## Results for crystals of space group P3m1: formation energy, density and volume per atom

Entries: 8 crystals of space group P3m1. Columns: formation energy, density and volume per atom, as calculated with rev-vdW-DF2 in CP2K 2026.2. Unlike the other columns, the mean atomic mass needs no calculation: the formula fixes it.

```json
[
  {"crystal": "HfSeS", "mean atomic mass (u)": 96.51, "formation energy (eV/atom)": -1.60, "density (g/cm³)": 6.8, "volume per atom (Å³)": 23.567},
  {"crystal": "ScGeSnSbSe5", "mean atomic mass (u)": 83.66, "formation energy (eV/atom)": -0.70, "density (g/cm³)": 5.4, "volume per atom (Å³)": 25.841},
  {"crystal": "TiMoTe3S", "mean atomic mass (u)": 93.11, "formation energy (eV/atom)": -0.63, "density (g/cm³)": 6.1, "volume per atom (Å³)": 25.210},
  {"crystal": "NbSnSe2S2", "mean atomic mass (u)": 72.28, "formation energy (eV/atom)": -0.55, "density (g/cm³)": 5.4, "volume per atom (Å³)": 22.386},
  {"crystal": "Si3Ge", "mean atomic mass (u)": 39.22, "formation energy (eV/atom)": 0.04, "density (g/cm³)": 3.1, "volume per atom (Å³)": 21.148},
  {"crystal": "Si3Ge5", "mean atomic mass (u)": 55.93, "formation energy (eV/atom)": 0.05, "density (g/cm³)": 4.1, "volume per atom (Å³)": 22.541},
  {"crystal": "Si3Ge2C3", "mean atomic mass (u)": 33.19, "formation energy (eV/atom)": 0.24, "density (g/cm³)": 3.9, "volume per atom (Å³)": 14.137},
  {"crystal": "Si4Ge3Pb2C3", "mean atomic mass (u)": 65.06, "formation energy (eV/atom)": 0.46, "density (g/cm³)": 5.9, "volume per atom (Å³)": 18.454}
]
```

The formation energy ranges from -1.60 eV/atom for HfSeS to 0.46 eV/atom for Si4Ge3Pb2C3. As a rule, though not without exceptions, a crystal with a higher formation energy has a smaller volume per atom. ScGeSnSbSe5 and HfSeS run against this: ScGeSnSbSe5 has the higher formation energy (-0.70 eV/atom against -1.60 eV/atom), yet its volume per atom is larger, 25.841 Å³ against 23.567 Å³. Mean formation energy: 0.20 eV/atom for the 4 crystals that contain silicon, -0.87 eV/atom for the rest.